Computed maximum atomic spin moment, maximum shift of a host atom and outward shift of the neighbours of point defects in crystals that contain vanadium

We calculated maximum atomic spin moment, maximum shift of a host atom and outward shift of the neighbours for 9 point defects in crystals that contain vanadium with PBEsol in VASP 6.6.1, and the results are collected in the table below.

| crystal | crystal structure | defect | max. spin moment of an atom (μB) | max. shift of a host atom (Å) | mean outward shift of neighbours (Å) |
|---|---|---|---|---|---|
| VGaC2 | R3m | V-on-Ga antisite, cell of 28 atoms | 0.002 | 0.1 | -0.10 |
| MgVCrO4 | Imma | Cr-on-V antisite, cell of 28 atoms | 2.655 | 0.0 | -0.02 |
| V2NiTe2O10 | P-1 | O vacancy (next to 1 Ni and 2 Te), cell of 29 atoms | 1.455 | 0.3 | 0.01 |
| VCu3Se4 | P-43m | V-on-Cu antisite, cell of 32 atoms | 1.150 | 0.0 | 0.01 |
| VSbO4 | I-4m2 | O vacancy (next to 1 Sb and 2 V), cell of 23 atoms | 1.304 | 0.4 | 0.03 |
| YVO4 | I4_1/amd | Y vacancy, cell of 35 atoms | 0.277 | 0.2 | 0.09 |
| VFe2Sn | Heusler | V vacancy, cell of 31 atoms | 0.456 | 0.1 | 0.11 |
| HfTi2VO8 | Cmmm | Ti vacancy, cell of 23 atoms | 0.000 | 0.3 | 0.18 |
| TiVO4 | P-42_1m | O vacancy (next to 2 Ti and 1 V), cell of 23 atoms | 1.362 | 0.4 | 0.30 |

Knowing the maximum atomic spin moment of a crystal here tells you little about its outward shift of the neighbours. For maximum atomic spin moment, the range runs from 0.000 μB for the Ti vacancy in HfTi2VO8 up to 2.655 μB for the Cr-on-V antisite in MgVCrO4.